# Computed distance to the site's neighbours and change in volume per atom for point defects in crystals that contain oxygen

For 17 point defects in crystals that contain oxygen, we calculated the distance to the site's neighbours and change in volume per atom with MACE-MPA-0, using MACE 0.3.16. The results are collected in the table below.

\begin{tabular}{lrrrr}
\hline
crystal & crystal structure & defect & mean distance to neighbours (Å) & change in volume (\%) \\
\hline
InCuO2 & C2/m & Zn-doped, +0.75\% biaxial strain in the (11-20) plane, cell of 36 atoms & 1.83 & -0.05 \\
AlGaO3 & P2\_1 & 8.33\% N & 1.85 & 0.63 \\
NaLiNb2O6 & R3 & 25\% Ti & 1.86 & -1.44 \\
MgMoO4 & C2/m & Ta-doped, cell of 24 atoms & 1.87 & -0.18 \\
HfSnO4 & Cmmm & 12.5\% N, −0.8\% biaxial strain in the (010) plane & 2.03 & 0.72 \\
ZnSnO2 & Pm & 12.5\% N & 2.05 & -2.20 \\
RhO2 & rutile & 6.25\% F & 2.11 & 0.99 \\
Ir3RuO8 & Cmmm & 6.25\% F & 2.11 & 0.64 \\
AlGa2InO6 & Cm & Cd-doped, cell of 30 atoms & 2.14 & 3.55 \\
CuO & P4\_2/mmc & P-doped, cell of 32 atoms & 2.15 & 2.53 \\
CaBi2O4 & Imma & Sb-doped, cell of 28 atoms & 2.19 & -0.85 \\
SiGeN2O & Cm & 12.5\% S & 2.21 & 4.84 \\
NaCu7O4 & C2/m & F-doped, cell of 24 atoms & 2.22 & -0.18 \\
Al4CdO7 & C2/c & 12.5\% Hg & 2.23 & 5.48 \\
YAlO3 & R-3c & 25\% Cd & 2.25 & 14.43 \\
Mg2Pt3O8 & R-3m & Bi-doped, cell of 26 atoms & 2.38 & 4.94 \\
Nb2O5 & Pmmn & 10\% Cl & 2.51 & 8.87 \\
\hline
\end{tabular}

At the top end of the change in volume per atom values sits YAlO3 with 25% Cd with 14.43 %. At the bottom end is ZnSnO2 with 12.5% N with −2.20 %. Crystals with a larger change in volume per atom mostly show a larger distance to the site's neighbours too, although not every pair need follow this. One exception is given by HfSnO4 with 12.5% N and Sb-doped CaBi2O4: the change in volume per atom is larger for HfSnO4 with 12.5% N (0.72 %) than for Sb-doped CaBi2O4 (−0.85 %), while the distance to the site's neighbours is smaller for HfSnO4 with 12.5% N (2.03 Å) than for Sb-doped CaBi2O4 (2.19 Å). Splitting the table, we find a mean change in volume per atom of 6.02 % for the 4 crystals that contain aluminium and of 1.43 % for all others.